# Summary of densities of states near the Fermi level in crystals that contain zinc

This table covers 13 crystals that contain zinc. Their densities of states near the Fermi level were calculated in VASP 6.6.1 at the r2SCAN+D3(BJ) level. The structures had been relaxed beforehand with PBE. Mean atomic mass is set by the formula alone and is not a calculated quantity.

| crystal | structure | DOS within 0.2 eV of the Fermi level (states/eV per atom) | mean atomic mass (u) |
|---|---|---|---|
| ZnCuSeS | P3m1 | 0.48 | 60.0 |
| ZnSiSbP | Pmm2 | 0.16 | 61.5 |
| ZnCu | CsCl type | 0.24 | 64.5 |
| ZnCuSe2 | R3m | 0.51 | 71.7 |
| ZnGeAs2 | R3m | 0.14 | 72.0 |
| CaZnCd | Ima2 | 0.51 | 72.6 |
| ZnSnSbP | Pmm2 | 0.05 | 84.2 |
| Zn2AuGe2 | Ccc2 | 0.34 | 94.6 |
| Zn2CuAu | Heusler | 0.23 | 97.8 |
| LiGd2ZnIn2 | P-6m2 | 0.50 | 102.7 |
| ZnPbSbP | Pmm2 | 0.13 | 106.3 |
| LiLu2ZnIn2 | P-6m2 | 0.70 | 108.6 |
| Zn2AuSn2 | Ccc2 | 0.38 | 113.0 |

Here the density of states near the Fermi level does not follow the mean atomic mass in any obvious way.